Listed here are band gap, effective hole mass and effective electron mass for 8 crystals of four elements. They were obtained from calculations with VASP 6.6.1 at the optB88-vdW level. Structures were taken from a prior relaxation with PBE. It is not shown here that all of these crystals are obtainable. Several may exist only on paper.

| crystal | structure | band gap (eV) | hole mass (mₑ) | electron mass (mₑ) |
|---|---|---|---|---|
| BaSrHf2O6 | Cmmm | 3.6 | 1.25 | 0.49 |
| Li2WSnO6 | R3 | 2.6 | 2.93 | 0.76 |
| SrMg2SnH8 | P-3m1 | 1.2 | 0.71 | 0.38 |
| Ti2Pt2SiGe | R3m | 0.9 | 0.71 | 0.55 |
| SiGePbO6 | P2 | 1.4 | 3.10 | 0.64 |
| SrMg2CdH8 | P-3m1 | 1.9 | 1.61 | 0.38 |
| Be2CdHgSe4 | P3m1 | 0.5 | 0.25 | 0.09 |
| Sc2Al3BN6 | P3m1 | 2.3 | 1.39 | 0.69 |

Li2WSnO6 has the largest effective electron mass in this set (0.76 mₑ). The smallest value is that of Be2CdHgSe4 (0.09 mₑ). In general, the effective hole mass is larger where the effective electron mass is larger. The relation is a tendency, not a rule.

The tendency does not hold for Ti2Pt2SiGe compared with SrMg2CdH8. With a larger effective electron mass (0.55 mₑ, against 0.38 mₑ for SrMg2CdH8), Ti2Pt2SiGe has a smaller effective hole mass, 0.71 mₑ against 1.61 mₑ. For the 3 crystals in the table that contain oxygen, the effective electron mass averages 0.63 mₑ. The remaining crystals average 0.42 mₑ.